## Computed volume per atom and Debye temperature for a set of crystals that contain caesium

The following table summarises calculated volume per atom and Debye temperature for 11 crystals that contain caesium, obtained with PBEsol in VASP 6.6.1.

| crystal | structure | volume per atom (Å³) | elastic Debye temperature (K) |
|---|---|---|---|
| CsCl | zinc blende | 56.222 | 56.19 |
| Cs2RbI3 | P-3m1 | 44.561 | 120.71 |
| CsSnI2Br | Imma | 43.517 | 132.74 |
| Cs3NaCl4 | Pm-3m | 37.995 | 151.82 |
| CsPbBrCl2 | P4/mmm | 37.083 | 147.57 |
| CsSn2AsBr2 | P-6m2 | 32.371 | 163.46 |
| CsKS3 | Cmc2_1 | 29.530 | 184.66 |
| Cs2ScAgCl6 | P4/mmm | 28.295 | 203.61 |
| Cs2HgF4 | I4/mmm | 22.090 | 162.20 |
| CsGaF4 | I-4m2 | 19.682 | 169.97 |
| CsBrO3 | R3m | 19.616 | 189.93 |

The two ends of the range in volume per atom are marked by CsCl, with 56.222 Å³, and by CsBrO3, with 19.616 Å³. The volume per atom and the Debye temperature broadly move in opposite directions. Where the volume per atom is larger, the Debye temperature is usually lower. Comparing CsKS3 with Cs2HgF4 shows a departure from the tendency: CsKS3 has the larger volume per atom (29.530 Å³ versus 22.090 Å³) but the higher Debye temperature (184.66 K versus 162.20 K). It should be kept in mind that such calculations say nothing about whether each of these crystals can be made. Some are known only on paper.